Here we have 7 point defects in crystals that contain aluminium, and for each one the table lists the maximum atomic spin moment and gap between filled and empty levels, which we calculated with r2SCAN0 in VASP. Just so it's clear, the relaxation of the structures was done earlier, with PBE.

```json
[
  {"crystal": "AlGaIn2O6", "crystal structure": "P-6m2", "defect": "Hg-doped, cell of 30 atoms", "max. spin moment of an atom (μB)": 0.130, "gap between filled and empty levels (eV)": 0.00},
  {"crystal": "ScAl2N3", "crystal structure": "P-3m1", "defect": "H interstitial, cell of 37 atoms", "max. spin moment of an atom (μB)": 0.208, "gap between filled and empty levels (eV)": 1.43},
  {"crystal": "AlGaO3", "crystal structure": "C2/m", "defect": "25% Mg", "max. spin moment of an atom (μB)": 0.216, "gap between filled and empty levels (eV)": 0.00},
  {"crystal": "Al5BP6", "crystal structure": "Cm", "defect": "H interstitial, cell of 37 atoms", "max. spin moment of an atom (μB)": 0.360, "gap between filled and empty levels (eV)": 2.31},
  {"crystal": "Al3GaO6", "crystal structure": "R3", "defect": "16.7% Sn", "max. spin moment of an atom (μB)": 0.371, "gap between filled and empty levels (eV)": 1.24},
  {"crystal": "CaAlF5", "crystal structure": "C2/c", "defect": "Ge-doped, cell of 28 atoms", "max. spin moment of an atom (μB)": 0.438, "gap between filled and empty levels (eV)": 2.71},
  {"crystal": "AlIn3N4", "crystal structure": "P3m1", "defect": "N interstitial, cell of 33 atoms", "max. spin moment of an atom (μB)": 0.506, "gap between filled and empty levels (eV)": 0.00}
]
```

Gap between filled and empty levels and maximum atomic spin moment don't seem to be connected in any clear way for these crystals. Among these crystals, the N interstitial in AlIn3N4 has the largest maximum atomic spin moment, 0.506 μB, while Hg-doped AlGaIn2O6 has the smallest, 0.130 μB. Averaged over the 3 crystals that contain oxygen, the maximum atomic spin moment is 0.239 μB, while the others come to 0.378 μB.